Values of volumes per atom for 6 crystals of space group R-3c that contain oxygen are given below. They were calculated with the unnamed plane-wave code at the r2SCAN level. The mean atomic mass is not a calculated result. It follows from the formula.

| crystal | volume per atom (Å³) | mean atomic mass (u) |
|---|---|---|
| Al2O3 | 8.5 | 20.39 |
| LiNbO3 | 10.6 | 29.57 |
| LaAlO3 | 10.9 | 42.78 |
| AlPO3 | 9.5 | 21.19 |
| Ga2O3 | 9.6 | 37.49 |
| In2O3 | 12.8 | 55.53 |

Of all crystals listed, In2O3 has the largest volume per atom (12.8 Å³) and Al2O3 the smallest (8.5 Å³). The mean atomic mass and the volume per atom tend to increase together in this table. Compare Ga2O3 with LiNbO3. The mean atomic mass is 37.49 u for Ga2O3 and 29.57 u for LiNbO3. The volume per atom is 9.6 Å³ for Ga2O3 and 10.6 Å³ for LiNbO3, so Ga2O3 has the smaller volume per atom despite its higher mean atomic mass. The 3 crystals that contain aluminium have a mean volume per atom of 9.6 Å³. The others have a mean of 11.0 Å³.